We calculate the Debye temperature, elastic constant C33 and formation energy of 16 crystals that contain oxygen with SevenNet-0, running SevenNet, and collect the results in this table.

```
crystal,structure,elastic Debye temperature (K),C33 (GPa),formation energy (eV/atom)
Al3InC2O2,P3m1,498.71,206,-0.920
Ca6GeSnO2,P4/mmm,351.62,94,-1.632
GeO2,P3_221,341.76,95,-1.666
Mg2Zn5CdO8,R3m,378.25,210,-1.687
LiGaSn2O6,R3,445.73,207,-1.753
NaNb2AgO6,R3,341.62,162,-2.127
ZrNbPb2O6,P4/mmm,370.95,291,-2.182
Ti2SiGeO8,I-4m2,597.06,426,-2.500
SiO2,rutile,1165.50,707,-2.646
YTaSiGeO8,I-4m2,501.04,420,-2.653
LaTaSi2O8,I-4m2,471.66,388,-2.869
Mg4ScAlO7,P6_3/mmc,630.74,237,-2.920
Sr2NbAlO6,P4/mmm,617.17,257,-2.934
YTaSi2O8,I-4m2,575.36,427,-2.960
Sr2ZrTaO6,P4/mmm,460.48,309,-3.050
Sr2HfTaO6,P4/mmm,425.93,309,-3.129
```

As a rule, though not without exceptions, the elastic constant C33 is higher where the Debye temperature is higher. The tendency does not hold for Al3InC2O2 and ZrNbPb2O6. Although Al3InC2O2 has a higher Debye temperature (498.71 K, against 370.95 K for ZrNbPb2O6), its elastic constant C33 of 206 GPa is lower than the 291 GPa of ZrNbPb2O6. The table's highest Debye temperature belongs to SiO2 (1165.50 K), its lowest to NaNb2AgO6 (341.62 K). Averaged over the 5 crystals that contain silicon, the Debye temperature comes to 662.12 K. The other crystals give a mean of 442.09 K.